This table holds 10 films with (100) faces that contain oxygen. Its columns give the electron affinity, surface energy and minimum direct gap. All values came from PBE calculations in GPAW.

| crystal | crystal structure | film | electron affinity (eV) | surface energy (J/m²) | minimum direct gap (eV) |
|---|---|---|---|---|---|
| MgNb2O6(100) | P-42_1m | 4.8 Å | 4.20 | 0.6 | 3.98 |
| ZrTiO4(100) | I-4m2 | 3.9 Å | 3.61 | 0.6 | 3.88 |
| ZrO2(100) | P4_2/nmc | 10.9 Å | 2.39 | 0.9 | 3.57 |
| TiSnPb2O6(100) | I4/m | 8.5 Å | 4.11 | 0.8 | 1.93 |
| MgZnO2(100) | Ama2 | 4.9 Å | 3.51 | 1.3 | 1.85 |
| GeSnO4(100) | I-4m2 | 7.8 Å | 5.33 | 0.7 | 1.78 |
| VAlO4(100) | I-4m2 | 7.4 Å | 6.69 | 0.1 | 1.43 |
| NaAuO2(100) | C2/m | 11.9 Å | 4.63 | 0.2 | 1.32 |
| TiGeO4(100) | Cmmm | 9.7 Å | 6.42 | 0.6 | 1.03 |
| TeO3(100) | Pnma | 10.6 Å | 8.41 | 1.1 | 0.60 |

- The minimum direct gap ranged from 0.60 eV for TeO3(100) to 3.98 eV for MgNb2O6(100).
- We saw a tendency in the table. Where the electron affinity was larger, the minimum direct gap was mostly smaller.
- The tendency failed for MgNb2O6(100) and MgZnO2(100). MgNb2O6(100) had a larger electron affinity (4.20 eV against 3.51 eV). But its minimum direct gap of 3.98 eV was larger than the 1.85 eV of MgZnO2(100).